## The distance to the site's neighbours and change in volume per atom of point defects in crystals that contain oxygen from calculation

The table below lists the distance to the site's neighbours and change in volume per atom of 8 point defects in crystals that contain oxygen, all calculated with MACE-MPA-0 in MACE.

\begin{tabular}{lrrrr}
\hline
crystal & crystal structure & defect & mean distance to neighbours (Å) & change in volume (\%) \\
\hline
TaSbO5 & Amm2 & W-doped, cell of 28 atoms & 1.9650 & 0.2 \\
ZrO2 & P4\_2/nmc & N-doped, cell of 24 atoms & 2.1054 & 1.0 \\
Li2ZrTeO6 & R3 & Cd-doped, cell of 40 atoms & 2.1839 & 2.9 \\
TiMn2SnO6 & R3 & In-doped, cell of 40 atoms & 2.2044 & 1.0 \\
TiO2 & Cmmm & Bi-doped, +3\% biaxial strain in the (110) plane, cell of 24 atoms & 2.2046 & 2.9 \\
RuO2 & rutile & 12.5\% Bi & 2.2212 & 4.5 \\
NiO & R-3m & Au-doped, −3\% biaxial strain in the (0001) plane, cell of 28 atoms & 2.2505 & 1.8 \\
BaCaW2O8 & I-4 & Cl-doped, cell of 24 atoms & 2.4726 & 4.6 \\
\hline
\end{tabular}

The change in volume per atom follows the distance to the site's neighbours fairly well here. In most pairs of crystals, the one with the larger distance to the site's neighbours also has the larger change in volume per atom. One exception is worth pointing out: Au-doped NiO has a larger distance to the site's neighbours than Cd-doped Li2ZrTeO6 (2.2505 Å against 2.1839 Å), but its change in volume per atom is smaller, 1.8 % compared with 2.9 %. A similar distance to the site's neighbours does not guarantee a similar change in volume per atom. In-doped TiMn2SnO6 has 2.2044 Å and Bi-doped TiO2 has 2.2046 Å, yet their change in volume per atom values are 1.0 % and 2.9 %.